# The band gaps of crystals of space group R32

This table holds calculated band gaps for 8 crystals of space group R32. The method was PBE, run in SIESTA. Relaxation of the structures was done first, with r2SCAN. Mean atomic mass depends only on the formula. It is not a result of the calculations.

| crystal | mean atomic mass (u) | band gap (eV) |
|---|---|---|
| SrSc2TiO6 | 32 | 2.252 |
| LaScAl2O6 | 33 | 3.716 |
| LaAl2AsO6 | 36 | 1.070 |
| BaSc2TiO6 | 37 | 2.098 |
| LaYAl2O6 | 38 | 4.492 |
| Sc2TiPbO6 | 44 | 1.524 |
| AlIn3O6 | 47 | 1.760 |
| LaAl2BiO6 | 50 | 2.706 |

The mean atomic mass and the band gap are not clearly related here. LaYAl2O6 has the largest band gap in the table, at 4.492 eV. LaAl2AsO6 has the smallest, at 1.070 eV. Of the crystals listed, 4 contain lanthanum. Their band gap averages 2.996 eV, against 1.908 eV for the others.